### Computed effective electron mass and formation energy of crystals that contain sulfur

For 13 crystals that contain sulfur, effective electron mass and formation energy were calculated with r2SCAN in VASP 6.6.1 and are given in the table.

| crystal | electron mass (mₑ) | formation energy (eV/atom) |
|---|---|---|
| SiS2O6 (P2_1/c) | 1.976 | -1.6976 |
| Ge4Se7S (C2) | 1.170 | -0.3219 |
| LiSbS2 (P3m1) | 0.885 | -0.6753 |
| Au2SiPbS4 (I222) | 0.534 | -0.4692 |
| Ba2SrSO6 (Fm-3m) | 0.509 | -2.4111 |
| MgPbSeS (Pmm2) | 0.444 | -0.9419 |
| Zn2CdSn3Se3S3 (P31m) | 0.426 | -0.4837 |
| BaPdS2 (Imma) | 0.414 | -1.2438 |
| Sn4SeSO6 (R3m) | 0.287 | -1.3394 |
| Sn2Pb4Te4SeS (Cm) | 0.179 | -0.4523 |
| Zn3CdHg2S6 (P1) | 0.145 | -0.6797 |
| Zn2Cd3Se2S3 (R3m) | 0.139 | -0.7999 |
| Zn2CdSe2S (P1) | 0.139 | -0.8317 |

The formation energy and the effective electron mass did not follow each other in any clear way here. Although LiSbS2 and Zn3CdHg2S6 were close in formation energy (-0.6753 eV/atom, -0.6797 eV/atom), their effective electron mass was not: 0.885 mₑ for LiSbS2, 0.145 mₑ for Zn3CdHg2S6. The 3 crystals that contain oxygen had a mean formation energy of -1.8160 eV/atom, the others one of -0.6899 eV/atom.